### Computed values: lattice parameter c and density of crystals of space group Pmn2_1 that contain germanium

The table lists the lattice parameter c and density of 9 crystals of space group Pmn2_1 that contain germanium. All values were calculated with PBE in Quantum ESPRESSO.

```
crystal   c (Å)  density (g/cm³)
ZrPtSiGe  5.563            9.236
TiPtSiGe  6.377            8.836
CoNiGe2   5.943            8.122
GeSnO4    4.633            6.345
ZnAuGe2   5.818            8.964
NiPt2Ge   6.462           14.217
NiIrGe2   6.132           10.983
NiPtGe2   6.051           10.767
ZrTiGe2   5.299            6.699
```

Where the density is higher, the lattice parameter c is mostly larger too. ZrPtSiGe is an exception. Its density is higher than that of TiPtSiGe, 9.236 g/cm³ against 8.836 g/cm³. Yet its lattice parameter c is smaller, 5.563 Å against 6.377 Å. The crystals that contain nickel number 4. They have a mean density of 11.022 g/cm³. For the rest it is 8.016 g/cm³.